## Table of calculated band gaps: crystals that contain cadmium

We calculate the band gaps of 8 crystals that contain cadmium with PBE, using ABINIT 10.8.3, and collect the values in the table below. All calculations use structures relaxed beforehand with r2SCAN. The mean atomic mass column derives from the formula of each crystal, not from the calculations. PBE tends to underestimate band gaps relative to measurement.

| crystal | structure | mean atomic mass (u) | band gap (eV) |
|---|---|---|---|
| ZnAl3GaCdO8 | R3m | 32.60 | 3.00 |
| TiCd | R-3m | 80.14 | 0.00 |
| CdS | wurtzite | 72.23 | 1.15 |
| TiCd | P4/nmm | 80.14 | 0.00 |
| CdTe | rock salt | 120.00 | 0.00 |
| Cd3TeSe2 | P6_3mc | 103.80 | 0.16 |
| TiCd | CsCl type | 80.14 | 0.00 |
| CdZnS2 | R3m | 60.48 | 1.32 |

The 3 crystals that contain titanium have a mean band gap of 0.00 eV, the others a mean of 1.13 eV. The table shows a tendency for the band gap to decrease as the mean atomic mass increases. Counter to this tendency, the band gap of Cd3TeSe2 (0.16 eV) is larger than that of TiCd (R-3m) (0.00 eV), even though the mean atomic mass of Cd3TeSe2 is higher (103.80 u vs 80.14 u).